**A survey of mean nearest-neighbour distance and band gap in crystals of space group Pc**

Listed below are 9 crystals of space group Pc together with their mean nearest-neighbour distance and band gap, as calculated with rev-vdW-DF2 in VASP 6.6.1. A word of caution is in order. Such calculations do not establish that all of these crystals can be made, and some exist only on paper.

| crystal | mean nearest-neighbour distance (Å) | band gap (eV) |
|---|---|---|
| Pd2Se3S | 2.3586 | 0.00 |
| TaNbS4 | 2.4708 | 0.00 |
| As4SeO | 2.2800 | 0.00 |
| Pd2SeS3 | 2.2397 | 0.00 |
| As4SeS | 2.4111 | 0.00 |
| PdPtSe2S2 | 2.3075 | 0.17 |
| GeSnSeS | 2.5462 | 0.84 |
| GeSeS | 2.3020 | 1.22 |
| SnPbCl2O2 | 2.2168 | 2.25 |

Knowing the band gap of a crystal here tells us little about its mean nearest-neighbour distance, since the two do not appear to be related in any clear way. The mean nearest-neighbour distance is largest for GeSnSeS (2.5462 Å) and smallest for SnPbCl2O2 (2.2168 Å).